We calculated the change in volume per atom, density of states near the Fermi level and distance to the site's neighbours of 12 point defects in crystals that contain oxygen with r2SCAN in VASP. The table reports the results.

| crystal | crystal structure | defect | change in volume (%) | DOS within 0.4 eV of the Fermi level (states/eV per atom) | mean distance to neighbours (Å) |
|---|---|---|---|---|---|
| CsO2 | I4/mmm | Rb-doped, cell of 24 atoms | -2.0 | 1.5 | 3.0161 |
| LaCeO2 | R-3m | Lu-doped, cell of 28 atoms | -1.8 | 1.1 | 2.3129 |
| CuO | zinc blende | 6.25% N | -0.4 | 1.0 | 1.8359 |
| RuO2 | P4_2/mnm | Cl-doped, cell of 24 atoms | 4.1 | 0.6 | 2.2167 |
| RhO2 | P4_2/mnm | In-doped, cell of 24 atoms | 3.1 | 0.6 | 2.0840 |
| IrO2 | P4_2/mnm | Ru-doped, cell of 24 atoms | -0.4 | 0.5 | 1.9752 |
| WO2 | rutile | 25% N | 1.0 | 0.4 | 1.9772 |
| ZrNbO4 | P-4m2 | Y-doped, cell of 24 atoms | 1.7 | 0.4 | 2.2429 |
| BaMoO3 | cubic perovskite | 4.17% N | 0.0 | 0.4 | 1.9030 |
| TiIrO4 | Cmmm | In-doped, cell of 24 atoms | 2.2 | 0.4 | 2.1193 |
| LiNiO2 | I4_1/amd | Zn-doped, cell of 32 atoms | 2.5 | 0.3 | 2.0255 |
| Mg2ZnHgO4 | Pmmm | 25% Sb, +1% biaxial strain in the (100) plane | 6.0 | 0.1 | 2.3971 |

Among these crystals, Rb-doped CsO2 reaches the largest distance to the site's neighbours. The crystal with the smallest distance to the site's neighbours is CuO with 6.25% N. Within this set, knowing the distance to the site's neighbours of a crystal says little about its density of states near the Fermi level.